The values in the table were obtained from r2SCAN calculations in the unnamed code and cover the elastic constant C13, volume per atom and elastic constant C33 of 10 crystals that contain lanthanum.

```
crystal             C13 (GPa)  volume per atom (Å³)  C33 (GPa)
LaSc2S4I (P4/mmm)          32                30.777         75
La3TeS2 (I4/mmm)           21                28.611        177
LaPtSb (P-6m2)             48                25.609        118
LaCd2Ge2 (P-3m1)           44                25.042         96
LaIrGe (I4_1md)           102                22.715        199
LaSi2Ge2 (P-3m1)           48                21.713        118
LaIn2N3 (P-3m1)            94                14.452        281
KLaZr2O6 (P4/mmm)         102                14.107        347
ThLaRu6B4 (P6/mmm)        143                13.527        374
LaNbSiGeO8 (I-4m2)        133                12.242        390
```

LaSc2S4I gave the largest volume per atom of all the crystals listed (30.777 Å³), and LaNbSiGeO8 gave the smallest volume per atom (12.242 Å³). A larger volume per atom tended to go with a lower elastic constant C13 in this set. LaIrGe did not follow this tendency. Its volume per atom was larger than that of LaIn2N3 (22.715 Å³ against 14.452 Å³), yet its elastic constant C13 was higher, at 102 GPa against 94 GPa. We did not determine whether every crystal in the list can be made. Some of them exist only on paper, and calculations of this kind do not decide the question.